# Crystals that contain arsenic: minimum direct gaps

This table holds minimum direct gaps of 9 crystals that contain arsenic. None of it is measured. I calculated everything with LDA in VASP. The geometries come from an earlier PBE relaxation. The mean atomic mass is not computed. I derived it from the formula.

| crystal | minimum direct gap (eV) | mean atomic mass (u) |
|---|---|---|
| RuOsAs4 (P2/m) | 0.71 | 98.5 |
| Y4CdAs4S (R3m) | 1.37 | 80.0 |
| Ga2In3AsP4 (R3m) | 0.15 | 68.3 |
| Al3GaInAs5 (R3m) | 0.18 | 64.0 |
| GaAlAs2 (R3m) | 0.48 | 61.6 |
| GaAlAs2 (C222) | 0.75 | 61.6 |
| AlBAs2 (R3m) | 0.47 | 46.9 |
| NaCdAsO4 (Pnma) | 1.97 | 39.2 |
| CuAsH2O4 (Pna2_1) | 0.32 | 25.6 |

The minimum direct gap does not track the mean atomic mass here, as far as I can see.